# Comparing films that contain germanium by work function and surface energy

Each of the 9 films that contain germanium in this table comes with its work function and surface energy, as calculated with PBEsol in VASP.

| crystal | crystal structure | film | work function (eV) | surface energy (J/m²) |
|---|---|---|---|---|
| BeGeAs2(11-20) | P3m1 | 5.7 Å | 5.3 | 0.78 |
| Si5Ge2C3(100) | C2 | 3.8 Å | 4.9 | 1.65 |
| NiRuGe2(001) | P2_1 | 4.7 Å | 4.8 | 1.26 |
| PdGe(100) | Pnma | 11.4 Å | 4.7 | 1.57 |
| ZrGe(100) | NiAs type | 3.8 Å | 4.4 | 1.45 |
| YCo2Ge2(100) | I4/mmm | 7.8 Å | 4.3 | 1.99 |
| Ge3Sn4(001) | C2/m | 6.1 Å | 4.1 | 0.38 |
| GeSnTe2(110) | P4/mmm | 15.3 Å | 4.0 | 0.24 |
| Hf3Ge2(100) | P4/mbm | 7.1 Å | 4.0 | 2.39 |

Knowing the work function of a crystal here tells you little about its surface energy.